# A comparison of band gap and formation energy in crystals that contain titanium

The table below lists the band gap and formation energy of 9 crystals that contain titanium. All values were calculated with LDA in ABINIT 10.8.3.

| crystal | structure | band gap (eV) | formation energy (eV/atom) |
|---|---|---|---|
| SrCaTi2O6 | Imm2 | 2.3 | −3.5640 |
| Hf3TiO8 | Pmm2 | 2.5 | −3.7982 |
| ZrTiGe2O6 | I4mm | 1.5 | −2.5147 |
| Ti3W3C2N4 | P3m1 | 0.0 | −1.0588 |
| TiAlPd2 | Heusler | 0.0 | −0.7885 |
| Ti3Al | P6_3/mmc | 0.0 | −0.2980 |
| TiNbMo2 | Heusler | 0.0 | −0.1164 |
| ZrHf2TiS8 | P-42m | 0.5 | −1.4417 |
| BaTi2PbO6 | I4mm | 1.9 | −3.0821 |

On the whole, the formation energy tends to be lower where the band gap is larger. The 4 crystals that contain oxygen have a mean formation energy of −3.2397 eV/atom, while the others have a mean formation energy of −0.7407 eV/atom. TiNbMo2 has the highest formation energy in the table (−0.1164 eV/atom), while the lowest formation energy belongs to Hf3TiO8 (−3.7982 eV/atom).